**Fermi velocity and density of states near the Fermi level for a set of crystals that contain scandium**

Calculations with PBEsol in CP2K were carried out for 10 crystals that contain scandium, and the resulting Fermi velocity and density of states near the Fermi level are tabulated below. The calculations were performed on structures previously relaxed with r2SCAN.

| crystal | structure | mean Fermi velocity (×10⁵ m/s) | DOS within 0.2 eV of the Fermi level (states/eV per atom) |
|---|---|---|---|
| Sc2C | CdI2 type | 2.1 | 0.901 |
| Sc2ZnGa | P4/mmm | 3.4 | 0.695 |
| ScNi2Sn | Heusler | 3.8 | 0.656 |
| LiScAuSn | F-43m | 4.1 | 0.548 |
| Sc2AsTe | R-3m | 4.7 | 0.469 |
| Sc2AlGa | P4/mmm | 3.9 | 0.440 |
| Sc2AsO | R-3m | 4.4 | 0.433 |
| Sc2AsSe | R-3m | 5.6 | 0.423 |
| ScCu2 | I4/mmm | 5.1 | 0.395 |
| Sc2AsS | R-3m | 6.1 | 0.385 |

A tendency can be seen in the table: where the density of states near the Fermi level is higher, the Fermi velocity is usually lower. Exceptions do occur. For LiScAuSn, a density of states near the Fermi level of 0.548 states/eV per atom is found together with a Fermi velocity of 4.1 ×10⁵ m/s, and for Sc2AlGa, a density of states near the Fermi level of 0.440 states/eV per atom together with a Fermi velocity of 3.9 ×10⁵ m/s. Thus LiScAuSn has the higher density of states near the Fermi level, but its Fermi velocity is higher. For the 4 crystals that contain arsenic, the density of states near the Fermi level averages 0.427 states/eV per atom. The remaining crystals average 0.606 states/eV per atom. Of the crystals listed, Sc2C has the highest density of states near the Fermi level (0.901 states/eV per atom), while Sc2AsS has the lowest density of states near the Fermi level (0.385 states/eV per atom).